# Crystals of space group F-43m and their calculated lattice parameter a and maximum zone-centre phonon frequency without LO shift

The following table gives lattice parameter a and maximum zone-centre phonon frequency without LO shift for 13 crystals of space group F-43m. The values were obtained from LDA calculations performed with GPAW. The mean atomic mass requires no calculation beyond the formula and is given for reference. The calculations say nothing about whether each of these crystals can be produced. A number of them exist on paper only.

```
crystal,a (Å),mean atomic mass (u),"max. phonon at Γ, no LO shift (cm⁻¹)"
TaRuW2,6.245,162.4,195.41
MgAgPdSn,6.467,89.3,227.02
TaRuWMo,6.227,140.5,233.85
LiMgAgSn,6.552,64.5,308.62
Li2InCd,6.535,60.3,330.87
LiZnPtSn,6.234,96.5,334.75
LiAgPtSn,6.331,107.2,335.71
Li2AgSn,6.392,60.1,351.51
Li2AuSn,6.367,82.4,352.85
LiMgPdSn,6.353,64.1,356.30
Li2AlAg,6.147,37.2,415.41
Li2AlPt,5.946,59.0,453.77
Li2AlRh,5.888,35.9,457.63
```

The table shows mean atomic mass and maximum zone-centre phonon frequency without LO shift moving in opposite directions: where the mean atomic mass is higher, the maximum zone-centre phonon frequency without LO shift is mostly lower. The tendency does not hold for LiAgPtSn and LiMgAgSn. Although LiAgPtSn has a higher mean atomic mass (107.2 u, against 64.5 u for LiMgAgSn), its maximum zone-centre phonon frequency without LO shift of 335.71 cm⁻¹ is higher than the 308.62 cm⁻¹ of LiMgAgSn. Li2AuSn and Li2InCd also do not follow the trend. The mean atomic mass is higher for Li2AuSn (82.4 u) than for Li2InCd (60.3 u), while the maximum zone-centre phonon frequency without LO shift of Li2AuSn (352.85 cm⁻¹) is higher than that of Li2InCd (330.87 cm⁻¹). In terms of maximum zone-centre phonon frequency without LO shift, Li2AlRh (457.63 cm⁻¹) and TaRuW2 (195.41 cm⁻¹) mark the two ends of the range. For the 10 crystals that contain lithium, the maximum zone-centre phonon frequency without LO shift averages 369.74 cm⁻¹. The remaining crystals average 218.76 cm⁻¹.